# Calculated formation energy, volume per atom and maximum atomic spin moment of crystals that contain chromium

The table below lists the formation energy, volume per atom and maximum atomic spin moment of 9 crystals that contain chromium, as I calculated them with PBE in VASP. The mean atomic mass is listed for reference and follows from the formula alone.

| crystal | structure | mean atomic mass (u) | formation energy (eV/atom) | volume per atom (Å³) | max. spin moment of an atom (μB) |
|---|---|---|---|---|---|
| Zr4Cr4Si5P2 | I4/mmm | 51.7 | -0.71 | 14.82 | 0.00 |
| RbCaCr4As4 | P4/mmm | 63.3 | -0.32 | 21.74 | 2.42 |
| Cr3Rh2Sn2 | P6_3/mmc | 85.6 | 0.16 | 17.34 | 2.75 |
| Lu2CrAl8 | P4/mmm | 56.2 | -0.27 | 18.21 | 2.09 |
| TiMnCr | Amm2 | 51.6 | -0.18 | 13.04 | 0.00 |
| Y6Cr2Au9Pt | R-3 | 144.7 | -0.69 | 21.18 | 3.56 |
| Sc2CrFe3Si4 | Pma2 | 42.2 | -0.64 | 13.30 | 1.75 |
| V2Cr2W2Si5 | Ibam | 64.9 | -0.33 | 13.25 | 0.55 |
| La2CrGa10 | I4/mmm | 79.0 | -0.36 | 20.15 | 2.63 |

Separating out the 3 crystals that contain silicon gives a mean maximum atomic spin moment of 0.77 μB for them and 2.24 μB for the rest. In most pairs of crystals, the one with the larger maximum atomic spin moment also has the higher mean atomic mass. The tendency does not hold for Lu2CrAl8 and V2Cr2W2Si5. The maximum atomic spin moment of Lu2CrAl8 is larger (2.09 μB against 0.55 μB), but its mean atomic mass (56.2 u) is lower than that of V2Cr2W2Si5 (64.9 u).